# Computed formation energy and band gap of crystals that contain chlorine

Listed here are 14 crystals that contain chlorine with their formation energy and band gap. These are calculated values, obtained with PBE in Quantum ESPRESSO, not measurements. Whether all of these crystals can be prepared is not something these calculations can answer. Some are known only from calculations.

| crystal | structure | formation energy (eV/atom) | band gap (eV) |
|---|---|---|---|
| RbMgCl3 | P6_3/mmc | -1.97 | 4.905 |
| Ag4Br3Cl | Pm-3m | -0.40 | 0.628 |
| In4Br3Cl | Cmmm | -0.73 | 1.091 |
| CsClO3 | Pmn2_1 | -0.70 | 5.299 |
| Na4H3Cl | Pm-3m | -0.54 | 3.349 |
| ScAlBr2Cl4 | P-1 | -1.63 | 2.080 |
| Na2H2NCl | Pm | -0.52 | 1.825 |
| CsNaCl2 | R-3m | -1.87 | 4.604 |
| LiCuBrCl | R3m | -1.07 | 1.378 |
| NbBiN2Cl2 | Cmmm | -0.36 | 0.000 |
| ZrBrCl | P4/nmm | -0.87 | 0.000 |
| KTlCl2 | P-3m1 | -1.50 | 3.703 |
| Rb2BrCl | P4mm | -1.86 | 4.040 |
| Ni4HCl | P2/m | 0.20 | 0.000 |

The formation energy and the band gap tend to run in opposite directions here. Where the formation energy is higher, the band gap is mostly smaller. One exception is CsClO3. Its formation energy is higher than that of ScAlBr2Cl4 (-0.70 eV/atom against -1.63 eV/atom), yet its band gap is larger (5.299 eV against 2.080 eV). Among these crystals the formation energy is highest for Ni4HCl and lowest for RbMgCl3, with values of 0.20 eV/atom and -1.97 eV/atom. For the 3 crystals that contain hydrogen, the mean formation energy comes to -0.29 eV/atom. The remaining crystals give a mean of -1.18 eV/atom.